## Table of sheets that contain selenium with their minimum direct gap and mean nearest-neighbour distance

The following table collects calculated minimum direct gap and mean nearest-neighbour distance for 8 sheets that contain selenium. We obtain them with WC in GPAW 26.7.0.

```
crystal	minimum direct gap (eV)	mean nearest-neighbour distance (Å)
Al2SeS	2.625	2.383
Ga2SeS	2.341	2.407
Ga6TeSe3S2	2.297	2.431
WMoTeSe3	1.353	2.553
In2SeS	1.838	2.578
MoTeSe	1.375	2.588
WTeSe	1.476	2.595
GeSb2Te3Se	0.469	2.915
```

The mean nearest-neighbour distance ranges from 2.383 Å for Al2SeS to 2.915 Å for GeSb2Te3Se. When we move to crystals whose minimum direct gap is larger, the mean nearest-neighbour distance mostly becomes smaller. The tendency does not hold for WTeSe and WMoTeSe3. Although WTeSe has a larger minimum direct gap (1.476 eV against 1.353 eV), its mean nearest-neighbour distance is larger than that of WMoTeSe3 (2.595 Å against 2.553 Å).